Table of distance to the site's neighbours, maximum gap near the Fermi level and change in volume per atom for point defects in crystals that contain lead

For 14 point defects in crystals that contain lead, I calculated the distance to the site's neighbours, maximum gap near the Fermi level and change in volume per atom with HSE06 in the unnamed code, and the results are in the table below.

```
crystal,crystal structure,defect,mean distance to neighbours (Å),max. gap near the Fermi level (eV),change in volume (%)
CaHf2PbO6,Imm2,"La-doped, cell of 40 atoms",2.472,4.4,1.068
Sn2PbTeSe2,P2_1,"Bi-doped, cell of 24 atoms",3.189,0.5,0.291
PbTe,rock salt,"P-doped, cell of 32 atoms",3.132,1.3,-0.034
SnPb3Se4,Pmn2_1,"Sb-doped, cell of 32 atoms",3.017,0.3,-0.048
Sn3Pb3Se5S,P3m1,"Bi-doped, cell of 48 atoms",2.929,0.2,-0.106
MgPb5Se4S2,C2/m,"Sn-doped, cell of 48 atoms",3.045,1.1,-0.260
Ti3PbO7,P2_1/m,"Sn-doped, cell of 44 atoms",2.409,2.7,-0.408
PbSe2,I4/mcm,"S-doped, cell of 24 atoms",2.233,0.3,-0.780
Sn2Pb4Te5Se,P3m1,"Au-doped, cell of 36 atoms",3.120,0.6,-0.872
Pb7Se2S5,P-1,"Au-doped, cell of 28 atoms",2.984,0.9,-1.143
PbS,rock salt,3.7% Mg,2.740,1.0,-1.195
Pb3O4,Pbam,"Sn-doped, cell of 28 atoms",2.104,2.0,-1.505
Ti3Pb2O8,C2/m,"Ga-doped, cell of 26 atoms",1.843,1.9,-1.657
HfPbO3,R3c,"Al-doped, cell of 30 atoms",2.007,2.3,-5.590
```

- The largest change in volume per atom belongs to La-doped CaHf2PbO6 (1.068 %), while Al-doped HfPbO3 has the smallest (-5.590 %).
- Crystals with a larger change in volume per atom mostly have a larger distance to the site's neighbours as well, though not in every case.
- Compare La-doped CaHf2PbO6 with Au-doped Sn2Pb4Te5Se. The change in volume per atom of La-doped CaHf2PbO6 is larger (1.068 % against -0.872 %), and still its distance to the site's neighbours of 2.472 Å is smaller than that of Au-doped Sn2Pb4Te5Se, which is 3.120 Å.